Calculated values of bulk modulus, lattice parameter a and elastic constant C13 for crystals of space group P312 that contain fluorine

For 6 crystals of space group P312 that contain fluorine, the following table gives the bulk modulus, lattice parameter a and elastic constant C13. These values come from calculations with PET-MAD-S 1.6, carried out in UPET.

```
crystal	bulk modulus (GPa)	a (Å)	C13 (GPa)
BaGaAgF6	54.8	5.787	42.43
BaNaGaF6	51.6	5.540	39.20
BaGaCuF6	60.2	5.516	46.52
BaLiGaF6	54.2	5.207	39.94
LiZnAlF6	98.5	4.836	67.82
LiMgAlF6	92.0	4.802	57.78
```

A general trend links the two properties, in that a higher elastic constant C13 usually comes with a smaller lattice parameter a. BaGaAgF6 and BaNaGaF6 run against this tendency. BaGaAgF6 has the higher elastic constant C13 (42.43 GPa against 39.20 GPa), while its lattice parameter a of 5.787 Å is larger than the 5.540 Å of BaNaGaF6. A mean lattice parameter a of 4.948 Å is found for the 3 crystals that contain lithium, against 5.614 Å for all the rest.